**Maximum zone-centre phonon frequency without LO shift, lattice parameter a and minimum optical phonon frequency of crystals of space group P3m1**

The following 9 crystals of space group P3m1 were calculated with rVV10 in VASP 6.6.1, and the table reports their maximum zone-centre phonon frequency without LO shift, lattice parameter a and minimum optical phonon frequency.

| crystal | max. phonon at Γ, no LO shift (cm⁻¹) | a (Å) | min. optical phonon at Γ (cm⁻¹) |
|---|---|---|---|
| GaIn3Se3S | 256.58 | 4.0042 | 15.94 |
| Ga4TeSe3 | 281.09 | 3.9354 | 17.89 |
| HfTeS | 269.47 | 3.8326 | 82.37 |
| HfSeS | 290.97 | 3.7309 | 98.45 |
| TiTeS | 330.54 | 3.6233 | 107.22 |
| TiSeS | 339.08 | 3.5055 | 117.78 |
| WMoTe3S | 358.62 | 3.4986 | 21.55 |
| WTeS | 335.52 | 3.3984 | 104.83 |
| MoSeS | 359.75 | 3.2975 | 136.43 |

Among the crystals listed, GaIn3Se3S has the largest lattice parameter a, at 4.0042 Å, while MoSeS has the smallest, at 3.2975 Å. In general, the lattice parameter a falls as the maximum zone-centre phonon frequency without LO shift rises, though not in every case. A case that does not fit is the comparison of Ga4TeSe3 (maximum zone-centre phonon frequency without LO shift 281.09 cm⁻¹, lattice parameter a 3.9354 Å) with HfTeS (maximum zone-centre phonon frequency without LO shift 269.47 cm⁻¹, lattice parameter a 3.8326 Å), where the higher maximum zone-centre phonon frequency without LO shift is accompanied by a larger lattice parameter a.